Calculated work function, mean nearest-neighbour distance and density of states near the Fermi level for a set of films that contain hafnium

For 9 films that contain hafnium, the work function, mean nearest-neighbour distance and density of states near the Fermi level were computed with PBE in VASP. The table shows them.

| crystal | crystal structure | film | work function (eV) | mean nearest-neighbour distance (Å) | DOS within 0.2 eV of the Fermi level (states/eV per atom) |
|---|---|---|---|---|---|
| HfWO4(010) | – | 10 Å, O at the surface | 3.4 | 1.9981 | 0.70 |
| HfTiMo2Si4(100) | – | 8 Å, Hf at the surface | 4.0 | 2.4616 | 0.61 |
| HfTiN2(100) | P4/nmm | 7.8 Å | 3.5 | 2.0921 | 0.53 |
| HfRu(110) | CsCl type | 13.8 Å | 4.3 | 2.7530 | 0.55 |
| HfN(110) | rock salt | 19.3 Å | 3.7 | 2.2289 | 0.39 |
| HfNiSi2(100) | Pmn2_1 | 5.8 Å | 4.3 | 2.4515 | 0.61 |
| HfSi(10-10) | – | 13 Å, Si at the surface | 4.5 | 2.6837 | 0.27 |
| Hf2TiVSi4(100) | – | 7 Å, V at the surface | 4.0 | 2.4884 | 0.65 |
| ZrHf5N6(100) | C2/m | 9.7 Å | 3.5 | 2.2061 | 0.38 |

As a tendency, a larger mean nearest-neighbour distance goes with a larger work function. Hf2TiVSi4(100) and HfNiSi2(100) go against this. The mean nearest-neighbour distance of Hf2TiVSi4(100) is larger (2.4884 Å against 2.4515 Å), but its work function is smaller (4.0 eV against 4.3 eV). Split the table by whether the crystals contain silicon: the 4 that do average 4.2 eV in work function, the others 3.7 eV. The work function ranges from 3.4 eV for HfWO4(010) to 4.5 eV for HfSi(10-10).